Using VASP at the PBEsol level, we obtain the outward shift of the neighbours, maximum gap near the Fermi level, maximum atomic spin moment and maximum shift of a host atom for 6 point defects in crystals that contain indium. The table below summarizes them.

\begin{tabular}{lrrrrrr}
\hline
crystal & crystal structure & defect & mean outward shift of neighbours (Å) & max. gap near the Fermi level (eV) & max. spin moment of an atom (μB) & max. shift of a host atom (Å) \\
\hline
Sc3Al3GaIn4BN12 & P3 & In vacancy (site 3 of 4), cell of 23 atoms & 0.01 & 0.591 & 0.55 & 0.12 \\
YScInN3 & P3m1 & Sc vacancy, cell of 23 atoms & 0.15 & 1.326 & 0.16 & 0.16 \\
GaInO3 & R3c & Ga vacancy, cell of 39 atoms & 0.19 & 1.721 & 0.33 & 0.23 \\
InCuO2 & P6\_3/mmc & In vacancy, cell of 31 atoms & 0.20 & 0.238 & 0.23 & 0.29 \\
AlInB4N6 & Cm & B vacancy (site 4 of 4), cell of 35 atoms & 0.26 & 2.625 & 0.26 & 0.32 \\
Al2GaInO6 & R3 & Al vacancy (site 1 of 2), cell of 39 atoms & 0.24 & 2.842 & 0.34 & 0.38 \\
\hline
\end{tabular}

The maximum shift of a host atom and the maximum gap near the Fermi level largely move together: where the maximum shift of a host atom is larger, the maximum gap near the Fermi level is usually larger too. One exception concerns the In vacancy in InCuO2 and the Sc vacancy in YScInN3: the In vacancy in InCuO2 has the larger maximum shift of a host atom, 0.29 Å compared with 0.16 Å, but its maximum gap near the Fermi level, 0.238 eV, is smaller than the 1.326 eV of the Sc vacancy in YScInN3. Averaged over the 3 crystals that contain aluminium, the maximum gap near the Fermi level is 2.019 eV. For the rest of the table it is 1.095 eV.